Energy above the bulk, ionisation energy and mean nearest-neighbour distance for a set of sheets that contain tin

Listed are 17 sheets that contain tin and their energy above the bulk, ionisation energy and mean nearest-neighbour distance. The calculations used rVV10 and were carried out in the unnamed plane-wave code.

| crystal | form | energy above the bulk (J/m²) | ionisation energy (eV) | mean nearest-neighbour distance (Å) |
|---|---|---|---|---|
| Sn2O3 | single layer | 0.47 | 5.56 | 2.112 |
| SnO | single layer | 0.38 | 5.55 | 2.163 |
| NbSnSeS3 | 2 layers | 0.39 | 5.76 | 2.505 |
| Pt2Sn3S10 | single layer | 0.36 | 6.53 | 2.508 |
| ZrSnS4 | single layer | 0.35 | 6.72 | 2.589 |
| HfSn3S8 | 2 layers | 0.37 | 6.81 | 2.601 |
| SnS2 | 4 layers | 0.36 | 6.72 | 2.623 |
| SnS | 2 layers | 0.57 | 4.72 | 2.645 |
| Sn3Se3S | single layer | 0.62 | 5.12 | 2.697 |
| Sn3TeSe8 | single layer | 0.36 | 5.82 | 2.783 |
| SnSe | 3 layers | 0.53 | 4.56 | 2.790 |
| GeSnSb4Se8 | 2 layers | 0.40 | 5.33 | 2.857 |
| GeSnI2Br2 | 3 layers | 0.27 | 6.04 | 2.975 |
| Ge3SnI8 | 2 layers | 0.27 | 5.86 | 3.082 |
| GeSnBi4Te8 | 2 layers | 0.42 | 5.11 | 3.101 |
| SnSb2Te4 | single layer | 0.43 | 5.10 | 3.108 |
| SnBiSbTe4 | 2 layers | 0.43 | 5.00 | 3.137 |

The ionisation energy is highest for HfSn3S8, at 6.81 eV, and lowest for SnSe, at 4.56 eV. Crystals with a higher energy above the bulk tend to have a lower ionisation energy. Not every crystal fits. HfSn3S8 has the higher energy above the bulk (0.37 J/m², against 0.27 J/m² for Ge3SnI8) but the higher ionisation energy (6.81 eV, against 5.86 eV). Likewise, Sn2O3 has a higher energy above the bulk than GeSnBi4Te8 (0.47 J/m² against 0.42 J/m²), while its ionisation energy is higher (5.56 eV against 5.11 eV).